Carbon vacancies in crystals that contain carbon: maximum shift of a host atom, outward shift of the neighbours and defect formation energy

The table lists maximum shift of a host atom, outward shift of the neighbours and defect formation energy for 17 carbon vacancies in crystals that contain carbon, calculated with LDA in VASP.

\begin{tabular}{lrrrrr}
\hline
crystal & crystal structure & defect & max. shift of a host atom (Å) & mean outward shift of neighbours (Å) & defect formation energy (eV) \\
\hline
Ti3NbC4 & R-3m & C vacancy (next to 6 Ti), cell of 31 atoms & 0.1 & 0.08 & 0.9 \\
Nb3CN2 & R32 & C vacancy, cell of 23 atoms & 0.0 & 0.02 & 1.9 \\
Ti4CN & Cmmm & C vacancy, cell of 23 atoms & 0.0 & 0.00 & 2.7 \\
TaNbC2 & R-3m & C vacancy, cell of 27 atoms & 0.1 & 0.10 & 0.3 \\
LuNi2B2C & I4/mmm & C vacancy, cell of 29 atoms & 0.1 & 0.01 & 0.9 \\
TaNbC & P2/m & C vacancy (next to 4 Nb and 2 Ta), cell of 23 atoms & 0.1 & 0.04 & 3.1 \\
Ti2CN & R-3m & C vacancy, cell of 31 atoms & 0.1 & 0.07 & 1.0 \\
TiC & zinc blende & C vacancy, cell of 31 atoms & 0.0 & -0.02 & 0.4 \\
TaNbCN & R3m & C vacancy, cell of 27 atoms & 0.1 & -0.02 & 1.0 \\
HfTiC2 & R-3m & C vacancy, cell of 27 atoms & 0.1 & 0.09 & 1.1 \\
NbCr2Al2MoC2 & P3m1 & C vacancy (next to 3 Cr and 3 Mo), cell of 31 atoms & 0.1 & -0.09 & 1.0 \\
HfNbCN & R3m & C vacancy, cell of 27 atoms & 0.1 & 0.10 & 1.6 \\
NbSiC2 & P6\_3mc & C vacancy (4-fold site), cell of 31 atoms & 0.5 & -0.03 & 0.2 \\
SiC & R3m & C vacancy (site 1 of 5), cell of 39 atoms & 0.1 & 0.01 & 3.5 \\
Ta3Nb2C5 & C2/m & C vacancy (site 1 of 3), cell of 29 atoms & 0.1 & 0.08 & 0.4 \\
Si4SnC5 & R3m & C vacancy (site 1 of 5), cell of 39 atoms & 0.2 & 0.01 & 3.6 \\
HfC & rock salt & C vacancy, cell of 31 atoms & 0.1 & 0.07 & -0.6 \\
\hline
\end{tabular}

For these crystals, the maximum shift of a host atom and the defect formation energy show no evident connection. For the defect formation energy, the two ends of the table are the C vacancy in HfC at -0.6 eV and the C vacancy in Si4SnC5 at 3.6 eV.

The defect energies are for neutral defects, with atoms exchanged with the pure elements.